### Calculated Fermi velocity and density of states near the Fermi level of crystals that contain gallium

For 6 crystals that contain gallium we have calculated the Fermi velocity and density of states near the Fermi level with HISS, using the unnamed code, and the results are collected in the following table. The geometry of each crystal comes from an earlier relaxation with r2SCAN, which is a different method from the one used here. Unlike the other columns, the mean atomic mass is not calculated but follows from the formula alone.

```
crystal	structure	mean Fermi velocity (×10⁵ m/s)	mean atomic mass (u)	DOS within 0.2 eV of the Fermi level (states/eV per atom)
AlGaCo2	Heusler	4.0	53.64	0.216
GaCo	CsCl type	3.6	64.33	0.249
Ti2GaN	R3m	4.9	44.87	0.320
AlGaNi2	Heusler	11.0	53.52	0.275
GaSb	rock salt	12.8	95.74	0.496
AlGaRu2	Heusler	6.9	74.71	0.568
```

Of all the crystals in the table, GaSb has the highest Fermi velocity, 12.8 ×10⁵ m/s, and GaCo the lowest, 3.6 ×10⁵ m/s. A higher Fermi velocity mostly goes together with a higher density of states near the Fermi level in this table, although some crystals depart from this. AlGaCo2 is an exception: its Fermi velocity is higher than that of GaCo (4.0 ×10⁵ m/s against 3.6 ×10⁵ m/s), yet its density of states near the Fermi level is lower, 0.216 states/eV per atom against 0.249 states/eV per atom.